Computed defect formation energy and maximum atomic spin moment across point defects in crystals that contain oxygen

The table lists defect formation energy and maximum atomic spin moment for 17 point defects in crystals that contain oxygen. All values were calculated with PBEsol in VASP 6.6.1.

| crystal | crystal structure | defect | defect formation energy (eV) | max. spin moment of an atom (μB) |
|---|---|---|---|---|
| LiO | P6_3/mmc | Li vacancy (site 2 of 2), cell of 31 atoms | 3.322 | 0.127 |
| ZnCdSn2O6 | R3 | Cd vacancy, cell of 39 atoms | 5.666 | 0.150 |
| ScAlO3 | R32 | Al vacancy, cell of 39 atoms | 11.914 | 0.255 |
| MgZnCd2O4 | Amm2 | Zn vacancy, cell of 31 atoms | 5.856 | 0.322 |
| Al3GaO6 | R3 | Al vacancy (site 2 of 3), cell of 39 atoms | 12.304 | 0.336 |
| SiO2 | C2 | Cu interstitial, cell of 37 atoms | 3.847 | 0.338 |
| GaInO3 | R32 | In vacancy, cell of 39 atoms | 7.941 | 0.394 |
| Sc2Si2O7 | C2/m | Sc vacancy, cell of 32 atoms | 14.450 | 0.416 |
| Ba2SrHf3O9 | Cmmm | Hf vacancy (site 1 of 2), cell of 29 atoms | 17.467 | 0.432 |
| Sc2TaNbO8 | P2 | Nb interstitial, cell of 25 atoms | 3.401 | 0.505 |
| Zn2SnO4 | spinel | Sn vacancy, cell of 27 atoms | 8.794 | 0.583 |
| ZrO2 | Pca2_1 | Zr vacancy, cell of 23 atoms | 5.597 | 0.598 |
| TiO2 | rutile | Ti vacancy, cell of 23 atoms | 15.090 | 0.767 |
| GeO2 | P3_221 | Ge vacancy, cell of 26 atoms | 12.020 | 0.831 |
| TaCrO4 | Cmmm | Ta vacancy, cell of 23 atoms | 8.351 | 1.967 |
| Cr2FeO4 | spinel | Fe vacancy, cell of 27 atoms | -0.027 | 3.557 |
| Ti2MnCdO6 | Pc | O vacancy (site 3 of 6), cell of 39 atoms | 5.008 | 4.355 |

Knowing the maximum atomic spin moment of a crystal here does not help predict its defect formation energy. By maximum atomic spin moment, the Al vacancy in Al3GaO6 and the Cu interstitial in SiO2 are almost equal (0.336 μB and 0.338 μB). By defect formation energy, they are not: 12.304 eV against 3.847 eV. Maximum atomic spin moment spans from 0.127 μB for the Li vacancy in LiO to 4.355 μB for the O vacancy in Ti2MnCdO6. So the O vacancy in Ti2MnCdO6 has the largest maximum atomic spin moment and the Li vacancy in LiO the smallest maximum atomic spin moment. Each defect is neutral. The energies count atoms as exchanged with the pure elements.